## Table of density and formation energy for crystals of two elements

This table gives 11 crystals of two elements with their density and formation energy, calculated in SevenNet with SevenNet-l3i5+D3(BJ).

```
crystal  structure  density (g/cm³)  formation energy (eV/atom)
Nb2O5         P2/m              4.4                      -2.477
Sb2S3         Pnma              4.8                      -0.392
ZnO      rock salt              6.8                      -1.354
Sn3N4       P6_3/m              5.7                       0.165
GeO2      I4_1/amd              5.4                      -1.625
CO2         P6_222              2.9                      -0.631
CdI2     CdI2 type              5.7                      -0.863
Ta2O5         Cmmm              7.5                      -2.824
GeO2        P6_422              3.5                      -1.568
Cs2O          R-3m              4.5                      -1.095
CdI2         P-3m1              5.7                      -0.861
```

The highest formation energy belongs to Sn3N4 (0.165 eV/atom), the lowest formation energy to Ta2O5 (-2.824 eV/atom). Here formation energy says little about density. The 7 crystals that contain oxygen have a mean formation energy of -1.653 eV/atom, the rest -0.488 eV/atom.